### Computed density of states near the Fermi level, lattice parameter a and Fermi velocity for a set of crystals of the NiAs type

This table collects the density of states near the Fermi level, lattice parameter a and Fermi velocity of 10 crystals of the NiAs type. The values come from LDA calculations carried out in SIESTA 5.4.2.

\begin{tabular}{lrrr}
\hline
crystal & DOS within 0.2 eV of the Fermi level (states/eV per atom) & a (Å) & mean Fermi velocity (×10⁵ m/s) \\
\hline
AlAg & 0.30 & 2.8971 & 9.1 \\
InBi & 0.59 & 4.1717 & 8.5 \\
InP & 0.36 & 3.8207 & 7.1 \\
SnS & 0.20 & 3.8556 & 6.7 \\
CuS & 0.67 & 3.5322 & 4.9 \\
NiTe & 0.60 & 3.9693 & 4.9 \\
WN & 0.63 & 2.8627 & 4.6 \\
HgS & 0.18 & 3.8014 & 4.4 \\
CrSb & 0.60 & 3.9216 & 4.3 \\
NbC & 0.49 & 3.0821 & 4.3 \\
\hline
\end{tabular}

The Fermi velocity and the lattice parameter a show no evident connection here. The lattice parameter a ranges from 2.8627 Å for WN to 4.1717 Å for InBi.